### Calculated Young's modulus, elastic constant C11 and formation energy of crystals that contain tin

For 12 crystals that contain tin, the Young's modulus, elastic constant C11 and formation energy were determined by calculation. The method was PET-OMat-S and the code was UPET 0.3.1.

```
crystal                Young's modulus (GPa)  C11 (GPa)  formation energy (eV/atom)
SrCdSn2P4 (I-4)                         29.2       69.9                      -0.249
Y2MgSnS6 (P-6m2)                        34.3       73.2                      -1.279
CuAgSnBi (P3m1)                         38.8       76.0                       0.064
Ag2PdSn (P3m1)                          42.5       84.0                      -0.063
MgAgSn (half-Heusler)                   42.9       68.3                      -0.170
Sn2TeS (P4/mmm)                         53.8       73.8                      -0.276
Ge4SnPb (P3m1)                          62.4       80.1                       0.136
Cu2AgAuSn2 (I4mm)                       69.8      101.4                      -0.038
Fe3Sn (Fm-3m)                           91.8      107.8                       0.075
Si5Sn2 (R3m)                           101.0      123.1                       0.140
Ta6GeSn (Pm-3)                         138.1      258.2                      -0.087
FeRu2Sn (Heusler)                      220.6      282.6                       0.011
```

Across the table, the elastic constant C11 spans from 68.3 GPa in MgAgSn up to 282.6 GPa in FeRu2Sn. On the whole, the data show a positive tendency, with a higher Young's modulus mostly found alongside a higher elastic constant C11. Y2MgSnS6 and MgAgSn run counter to this tendency. The elastic constant C11 of Y2MgSnS6 (73.2 GPa) exceeds that of MgAgSn (68.3 GPa), whereas the Young's modulus of Y2MgSnS6 (34.3 GPa) is lower than that of MgAgSn (42.9 GPa).